Here are 9 crystals that contain tungsten, and for each one we've got the mean nearest-neighbour distance, density of states near the Fermi level, basal-plane product of resistivity and mean free path and formation energy, computed with PBE using VASP 6.6.1.

| crystal | mean nearest-neighbour distance (Å) | DOS within 0.2 eV of the Fermi level (states/eV per atom) | basal-plane product of resistivity and mean free path (×10⁻¹⁶ Ω m²) | formation energy (eV/atom) |
|---|---|---|---|---|
| AgW4 (I4/m) | 2.7460 | 0.796 | 12.120 | 0.476 |
| TaWGe (P3m1) | 2.6747 | 0.561 | 14.399 | 0.291 |
| W4Mo (I4/m) | 2.7533 | 0.485 | 8.262 | -0.003 |
| TiW4 (I4/m) | 2.7412 | 0.575 | 10.259 | -0.075 |
| VWC2 (P-6m2) | 2.0531 | 0.526 | 14.713 | -0.184 |
| NbWSi2Ge2 (P4mm) | 2.6855 | 0.273 | 16.419 | -0.232 |
| TaNbWC3 (I4mm) | 2.1973 | 0.396 | 6.195 | -0.351 |
| HfTaWC3 (I4mm) | 2.2295 | 0.345 | 8.059 | -0.486 |
| TaWMoP3 (R3) | 2.4814 | 0.504 | 13.543 | -0.665 |

There's no obvious trend connecting formation energy with basal-plane product of resistivity and mean free path in these data.